The maximum gap near the Fermi level and substitution energy given here for 11 iridium-doped crystals were obtained by calculation, with PBEsol as the method and the unnamed code as the code.

```
crystal     crystal structure                      defect  max. gap near the Fermi level (eV)  substitution energy (eV)
Mg2Pd3O8               P6_3mc  Ir-doped, cell of 26 atoms                               0.208                     -0.84
In2S3                    R-3c  Ir-doped, cell of 30 atoms                               0.294                      0.66
LiLa2FeO6                 R-3  Ir-doped, cell of 40 atoms                               0.383                      1.96
NbCu3S4                 P-43m  Ir-doped, cell of 32 atoms                               0.453                      4.89
Zr2InPd2Sb              I-42d  Ir-doped, cell of 24 atoms                               0.540                      0.18
Ti2Pt2SiGe              P-4m2  Ir-doped, cell of 24 atoms                               0.822                      0.70
SrTiO3       cubic perovskite  Ir-doped, cell of 40 atoms                               0.945                      7.64
InGaZnO4                  R3m  Ir-doped, cell of 49 atoms                               1.204                      2.94
LiNbO3                    R3c  Ir-doped, cell of 40 atoms                               1.375                      7.90
PbTiO3                   P4mm  Ir-doped, cell of 40 atoms                               1.401                      3.82
TaInO4                   P2/c  Ir-doped, cell of 24 atoms                               1.585                      8.63
```

In general, a larger maximum gap near the Fermi level goes along with a higher substitution energy in these crystals, with some exceptions. A counterexample appears with Ir-doped Zr2InPd2Sb and Ir-doped LiLa2FeO6: with 0.540 eV against 0.383 eV, Ir-doped Zr2InPd2Sb has the larger maximum gap near the Fermi level, and still its substitution energy is lower, at 0.18 eV compared with 1.96 eV. Likewise, Ir-doped Ti2Pt2SiGe has a larger maximum gap near the Fermi level than Ir-doped NbCu3S4 (0.822 eV against 0.453 eV), and still the substitution energy of Ir-doped Ti2Pt2SiGe is lower, with 0.70 eV compared with 4.89 eV. For the 7 entries that contain oxygen, the substitution energy averages 4.58 eV, compared with 1.61 eV for all other entries.

Each defect is neutral, and its energy is for atoms exchanged with the pure elements.